### Computed density and formation energy in crystals of four elements

For 12 crystals of four elements I calculated the density and formation energy with PBEsol, using SIESTA 5.4.2, and the following table sets out the results.

```
crystal,structure,density (g/cm³),formation energy (eV/atom)
TiNbAl4Cu2,P-4m2,5.285,-0.1940
In2CdGeSb4,I-42m,5.606,0.0084
AlTlHgTe4,I-4,6.838,-0.2518
Cs4CaPb3Br12,Im-3m,4.517,-1.7326
BaGaGeF,P4/nmm,5.696,-1.8016
Ga2In2GeTe5,R3m,6.594,-0.2261
TiPd3Si3Ge,Pm,7.245,-0.5156
TaNb2Al7Co2,Cm,6.308,-0.2375
Si4Ge4PbC,R3m,4.985,0.4096
BaCaZr2O6,P4/mmm,5.321,-3.4205
Ba2ZnBiAs,Ima2,6.263,-0.8792
HfTi2NbN4,Pmm2,8.571,-1.9735
```

A plot of formation energy against density for these crystals would show no clear trend. For TiNbAl4Cu2 and BaCaZr2O6 the density is nearly the same, 5.285 g/cm³ and 5.321 g/cm³, whereas the formation energy is clearly different, -0.1940 eV/atom and -3.4205 eV/atom. The density ranges from 4.517 g/cm³ for Cs4CaPb3Br12 up to 8.571 g/cm³ for HfTi2NbN4.